This entry recorded the minimum optical phonon frequency and maximum zone-centre phonon frequency without LO shift of 11 crystals of space group R-3m. All values were calculated at the MACE-MPA-0 level with MACE.

```
crystal     min. optical phonon at Γ (cm⁻¹)  max. phonon at Γ, no LO shift (cm⁻¹)
MnCoPt6                                  19                                182.79
NaLaS2                                  108                                232.91
TiRuBi2O6                              -177                                623.42
NaRhO2                                 -122                                559.60
TaNb2VN4                                -51                                513.18
Hf2V2WC5                                 79                                642.75
CuRhO2                                  119                                566.88
GaN                                      85                                474.18
AlInCu2O4                                50                                709.39
Zr2AlRh4Sb                               15                                338.23
MnCu6O8                                -136                                509.05
```

Between the maximum zone-centre phonon frequency without LO shift and the minimum optical phonon frequency, the table revealed no consistent tendency. The minimum optical phonon frequency ranged from -177 cm⁻¹ for TiRuBi2O6 to 119 cm⁻¹ for CuRhO2. Taken separately, the 5 crystals that contain oxygen averaged -53 cm⁻¹ in minimum optical phonon frequency, while the others averaged 42 cm⁻¹.

The phonon frequencies in the table were recorded with imaginary values shown as negative ones. Any such value indicated that the structure was unstable in this form.